For 7 crystals that contain cadmium, we calculated the effective hole mass, effective electron mass and band gap with PBE in GPAW, and the results are listed in the table. The mean atomic mass in the table is not a calculated result. It follows directly from the chemical formula.

```
crystal	hole mass (mₑ)	mean atomic mass (u)	electron mass (mₑ)	band gap (eV)
CdS (P3m1)	0.300	72.23	0.12	1.05
Mg3Cd5Te8 (Amm2)	0.255	103.49	0.11	1.16
MgZnCd2Te4 (Ama2)	0.241	103.11	0.10	1.00
MgCd3Te4 (Amm2)	0.207	108.99	0.09	0.96
Li2ZnCdP2 (R3m)	0.193	42.27	0.10	0.87
ZnCd3Te3Se (R3m)	0.181	108.05	0.05	0.54
Zn3CdTe4 (Amm2)	0.171	102.37	0.07	0.83
```

The largest band gap in the table belongs to Mg3Cd5Te8, at 1.16 eV, and the smallest to ZnCd3Te3Se, at 0.54 eV. On the whole, effective hole mass and band gap move in the same direction here. Crystals with a larger effective hole mass mostly show a larger band gap.

The tendency does not hold everywhere. Take CdS and Mg3Cd5Te8: CdS has the larger effective hole mass, 0.300 mₑ against 0.255 mₑ, but its band gap of 1.05 eV is smaller than the 1.16 eV of Mg3Cd5Te8. Among the crystals that contain zinc, of which there are 4, the band gap averages 0.81 eV. The rest of the table averages 1.06 eV.